Point defects in crystals that contain iron: change in volume per atom, distance to the site's neighbours and substitution energy

What follows is a table of 13 point defects in crystals that contain iron, each given with its change in volume per atom, distance to the site's neighbours and substitution energy. None of these figures was measured: they come from calculations with PET-OMat-S, carried out in UPET.

\begin{tabular}{lrrrrr}
\hline
crystal & crystal structure & defect & change in volume (\%) & mean distance to neighbours (Å) & substitution energy (eV) \\
\hline
FeCoNi & P3m1 & Zn-doped, cell of 27 atoms & -2.06 & 2.509 & -0.1 \\
FeCu2GeS4 & I-42m & Li-doped, cell of 32 atoms & 0.38 & 2.384 & -2.0 \\
Ta3Fe & Fm-3m & V-doped, cell of 32 atoms & -0.86 & 2.720 & 0.2 \\
KFeSe2 & C2/c & Mn-doped, cell of 32 atoms & 0.21 & 2.324 & -0.5 \\
Fe5Co3 & Im-3m & Ni-doped, cell of 32 atoms & 0.07 & 2.479 & 0.3 \\
Al5FeCu4 & P4/mmm & Co-doped, cell of 40 atoms & 0.03 & 2.471 & -0.4 \\
LuFe2 & cubic Laves & Ni-doped, cell of 24 atoms & 0.49 & 2.559 & -0.4 \\
FeCo2Si & Heusler & Pb-doped, cell of 32 atoms & 3.50 & 2.602 & 3.4 \\
FeCo & CsCl type & Ti-doped, cell of 32 atoms & 1.04 & 2.504 & -0.2 \\
Zr2V3Fe & R-3m & Ti-doped, cell of 24 atoms & -1.23 & 3.001 & 0.0 \\
LaFeSi & P4/nmm & Co-doped, cell of 24 atoms & -0.36 & 2.335 & -0.3 \\
MnFeCo6 & Pmm2 & Ni-doped, cell of 32 atoms & 0.18 & 2.487 & 0.0 \\
Fe6PdPt & P4/mmm & Ag-doped, cell of 32 atoms & 0.31 & 2.662 & 1.7 \\
\hline
\end{tabular}

Among these crystals, Pb-doped FeCo2Si has the highest substitution energy, at 3.4 eV, and Li-doped FeCu2GeS4 the lowest, at −2.0 eV. Broadly speaking, substitution energy and distance to the site's neighbours increase together in this table. The tendency does not hold everywhere. For Ni-doped Fe5Co3, the substitution energy is 0.3 eV, above the −0.4 eV of Ni-doped LuFe2, but the distance to the site's neighbours of Ni-doped Fe5Co3, 2.479 Å, is smaller than that of Ni-doped LuFe2, 2.559 Å. The defect energies apply to neutral defects, with atoms exchanged with the pure elements.